Calculations with mBJ in VASP 6.6.1 gave the effective electron mass and band gap of the 7 crystals of space group P2_1/c listed here. All structures used here had been relaxed beforehand with PBEsol.

```
crystal  electron mass (mₑ)  band gap (eV)
PbPTe3                 0.40           0.77
Au2BiS3                1.35           0.83
K5SnAs3                0.39           1.81
PbPS3                  0.67           2.95
PbSe2O5                1.59           3.89
Ni3P2O8                3.48           4.93
HfO2                   1.40           5.69
```

As a tendency, the band gap was larger for crystals with a larger effective electron mass. One exception was PbPTe3: its effective electron mass was larger than that of K5SnAs3 (0.40 mₑ against 0.39 mₑ), yet its band gap was smaller (0.77 eV against 1.81 eV). The calculated effective electron mass was largest for Ni3P2O8 (3.48 mₑ) and smallest for K5SnAs3 (0.39 mₑ).